Calculation setup: PBE, code SIESTA. The table gives formation energy and maximum atomic spin moment for 16 crystals that contain vanadium. The mean atomic mass is not a calculated result. It follows directly from the formula.

| crystal | structure | mean atomic mass (u) | formation energy (eV/atom) | max. spin moment of an atom (μB) |
|---|---|---|---|---|
| HfTiNbVO8 | Cm | 42 | −2.89 | 1.725 |
| Ti2NbVSe8 | Pmmm | 73 | −0.84 | 1.480 |
| Ti2VWO8 | C2/m | 38 | −2.62 | 1.816 |
| TiV2WS8 | C2/m | 49 | −0.85 | 0.631 |
| Ti3VO8 | Cm | 27 | −3.01 | 0.876 |
| VCu2Sn | Ama2 | 74 | 0.08 | 0.735 |
| MgVSO2 | P4/mmm | 28 | −1.81 | 1.045 |
| HfVNiSi2 | I-4m2 | 69 | −0.49 | 0.000 |
| VCo2Si | Heusler | 49 | −0.43 | 1.070 |
| TiV2WO8 | C2/m | 38 | −2.50 | 1.495 |
| Mg2VBiN4 | I-4m2 | 46 | −0.34 | 0.984 |
| TiNbV2O8 | Cmmm | 31 | −2.74 | 1.344 |
| VMnO4 | P2_1/c | 28 | −2.09 | 3.075 |
| Ta2NbVO8 | Cmm2 | 53 | −2.65 | 2.160 |
| V4Ni4Si3Sn | P-43m | 53 | −0.22 | 1.221 |
| Ta3VSe10 | Pmm2 | 99 | −0.33 | 1.516 |

Crystals with a higher formation energy tend to have a higher mean atomic mass as well, though not without exceptions. The tendency breaks for MgVSO2 and HfTiNbVO8. Although the formation energy of MgVSO2 (−1.81 eV/atom) is higher than that of HfTiNbVO8 (−2.89 eV/atom), the mean atomic mass of MgVSO2 (28 u) is lower than that of HfTiNbVO8 (42 u). Another case of this kind concerns Mg2VBiN4 and Ta2NbVO8. Of the two, Mg2VBiN4 has the higher formation energy, −0.34 eV/atom as opposed to −2.65 eV/atom, whereas its mean atomic mass is lower: 46 u against 53 u for Ta2NbVO8. For the 8 entries that contain oxygen, the average formation energy comes to −2.54 eV/atom, and for the remainder to −0.43 eV/atom.

These results don't establish that all the crystals can be made. A few exist only on paper.